Crystals that contain scandium: band gaps

For 8 crystals that contain scandium, the table gives band gaps as calculated with optB86b-vdW in VASP. All structures come from an earlier relaxation with PBE, a different method. Only the formula is needed for the mean atomic mass, so this column is not a calculated result.

```json
[
  {"crystal": "ScMn6Ge2Sn4 (P6/mmm)", "mean atomic mass (u)": 76.5, "band gap (eV)": 0.0},
  {"crystal": "Sc2Nb2AgAu (P-1)", "mean atomic mass (u)": 96.8, "band gap (eV)": 0.0},
  {"crystal": "Sc2Nb2AgAu (P1)", "mean atomic mass (u)": 96.8, "band gap (eV)": 0.0},
  {"crystal": "ScNbTe2 (P-3m1)", "mean atomic mass (u)": 98.3, "band gap (eV)": 0.0},
  {"crystal": "Sc2GeTe3Se (Imm2)", "mean atomic mass (u)": 89.2, "band gap (eV)": 0.3},
  {"crystal": "ScAlN2 (I4_1/amd)", "mean atomic mass (u)": 25.0, "band gap (eV)": 1.0},
  {"crystal": "Sc3AlO6 (R3)", "mean atomic mass (u)": 25.8, "band gap (eV)": 4.3},
  {"crystal": "YScSiGeO7 (P1)", "mean atomic mass (u)": 31.5, "band gap (eV)": 4.5}
]
```

For the 3 crystals that contain niobium, the mean band gap comes to 0.0 eV. The other crystals give a mean of 2.0 eV. In most cases, the mean atomic mass is lower where the band gap is larger. Compare YScSiGeO7 with ScAlN2: YScSiGeO7 has the larger band gap, 4.5 eV against 1.0 eV, and still its mean atomic mass (31.5 u) is higher than that of ScAlN2 (25.0 u).